Calculated distance to the site's neighbours and change in volume per atom of point defects in crystals that contain oxygen

Here are 9 point defects in crystals that contain oxygen, each with its distance to the site's neighbours and change in volume per atom as calculated using SevenNet-0+D3(BJ) in SevenNet.

```
crystal    crystal structure                      defect  mean distance to neighbours (Å)  change in volume (%)
K3SbO4                  P2/c  Cs-doped, cell of 32 atoms                           2.8668                  4.37
HfZn2O4               spinel   P-doped, cell of 28 atoms                           2.4059                  3.92
ZrO2                P4_2/mnm                       25% F                           2.3111                  3.74
MgO2                    Pa-3                    6.25% Cl                           1.7667                  3.48
NaNO3                   R-3c                     16.7% F                           2.0016                  3.06
MgZn4O5                  R3m                     6.67% N                           2.0026                  0.53
Ba2LaRuO6                R-3   F-doped, cell of 30 atoms                           2.1951                  0.53
SrCaTi2O6               Cmcm                    12.5% Fe                           1.9962                  0.21
LiTaO3                   R3c  Mo-doped, cell of 40 atoms                           1.9834                 -0.11
```

Of all the crystals here, Cs-doped K3SbO4 has the largest change in volume per atom, at 4.37 %, and Mo-doped LiTaO3 the smallest change in volume per atom, at -0.11 %. As a loose trend, the change in volume per atom is larger in those crystals whose distance to the site's neighbours is larger. One pair that breaks the pattern is MgZn4O5 with 6.67% N and MgO2 with 6.25% Cl. Although MgZn4O5 with 6.67% N has a larger distance to the site's neighbours (2.0026 Å, compared with 1.7667 Å for MgO2 with 6.25% Cl), its change in volume per atom is smaller (0.53 %, compared with 3.48 %). Although NaNO3 with 16.7% F and Mo-doped LiTaO3 barely differ in distance to the site's neighbours (2.0016 Å and 1.9834 Å), their change in volume per atom is clearly different (3.06 % and -0.11 %).